Calculated work function, surface energy and density of states near the Fermi level of films with (110) faces

For this entry we calculated the work function, surface energy and density of states near the Fermi level of 8 films with (110) faces, using PBE as implemented in CP2K 2026.2.

| crystal | crystal structure | film | work function (eV) | surface energy (J/m²) | DOS within 0.2 eV of the Fermi level (states/eV per atom) |
|---|---|---|---|---|---|
| Al4CuPt(110) | Cmme | 8.9 Å | 4.645 | 1.153 | 0.4 |
| Ir(110) | fcc | 8.2 Å | 4.908 | 2.941 | 1.2 |
| ZnNi(110) | P4/mmm | 3.8 Å | 4.414 | 1.511 | 0.6 |
| Zr2HfCN2(110) | I4mm | 6.9 Å | 2.795 | 1.530 | 0.2 |
| TiAl(110) | P4/mmm | 17.9 Å | 4.132 | 1.650 | 1.0 |
| CdCo2Si(110) | P4/mmm | 5.9 Å | 4.420 | 1.562 | 1.2 |
| Pt4Ru(110) | I4/mmm | 3.9 Å | 5.652 | 2.083 | 1.5 |
| VWSi4(110) | C2/m | 5.9 Å | 4.998 | 2.256 | 0.7 |

- No crystal in the table has a surface energy above that of Ir(110) (2.941 J/m²) or below that of Al4CuPt(110) (1.153 J/m²).
- On the whole, the surface energy goes up as the density of states near the Fermi level goes up. Expect some exceptions.
- Take CdCo2Si(110) (density of states near the Fermi level 1.2 states/eV per atom, surface energy 1.562 J/m²) and VWSi4(110) (density of states near the Fermi level 0.7 states/eV per atom, surface energy 2.256 J/m²). The first has the higher density of states near the Fermi level, but its surface energy is lower, which goes against the trend.